## Computed basal-plane product of resistivity and mean free path and formation energy for a set of crystals that contain iron

The basal-plane product of resistivity and mean free path and formation energy in this table belong to 8 crystals that contain iron and result from calculations with PBEsol in Quantum ESPRESSO. The column with the mean atomic mass follows from the formula and does not depend on the calculations.

| crystal | structure | basal-plane product of resistivity and mean free path (×10⁻¹⁶ Ω m²) | mean atomic mass (u) | formation energy (eV/atom) |
|---|---|---|---|---|
| ZrFe2Si2 | I4/mmm | 12.5 | 52 | -0.7351 |
| FeCo | WC type | 4.1 | 57 | 0.1157 |
| Fe2CoNi | I4/mmm | 5.6 | 57 | -0.0016 |
| FeNi | WC type | 6.5 | 57 | 0.0078 |
| FePd | WC type | 7.1 | 81 | 0.0322 |
| Fe2NiPt | I4/mmm | 7.7 | 91 | -0.1558 |
| FeNi | P4/mmm | 6.6 | 57 | -0.0638 |
| YFe2Si2 | I4/mmm | 13.3 | 51 | -0.7461 |

You can see a tendency for the formation energy to be lower where the basal-plane product of resistivity and mean free path is larger. Compare FePd and Fe2CoNi: the basal-plane product of resistivity and mean free path is 7.1 ×10⁻¹⁶ Ω m² for FePd and 5.6 ×10⁻¹⁶ Ω m² for Fe2CoNi, while the formation energy is 0.0322 eV/atom and -0.0016 eV/atom. So FePd has the larger basal-plane product of resistivity and mean free path but a higher formation energy. The basal-plane product of resistivity and mean free path ranges from 4.1 ×10⁻¹⁶ Ω m² for FeCo up to 13.3 ×10⁻¹⁶ Ω m² for YFe2Si2.